## Width of the top valence band and density for crystals of two elements

Covered here: 9 crystals of two elements, each with its width of the top valence band and density as calculated by PBE in the unnamed code.

```
crystal  structure  top valence band width (eV)  density (g/cm³)
SrBr2      anatase                          0.3             3.10
SiO2      P4_12_12                          0.6             2.18
HfO2        P2_1/c                          0.7             9.85
FeS2          Pnnm                          0.9             4.90
CsI      CsCl type                          1.1             4.24
InP          Pm-3n                          1.2             3.68
AlN          Pm-3n                          1.4             2.63
BAs       P4_2/mnm                          3.4             4.85
BeS      rock salt                          4.0             2.75
```

Values of width of the top valence band range from 0.3 eV for SrBr2 up to 4.0 eV for BeS. Between density and width of the top valence band, the table shows no evident link.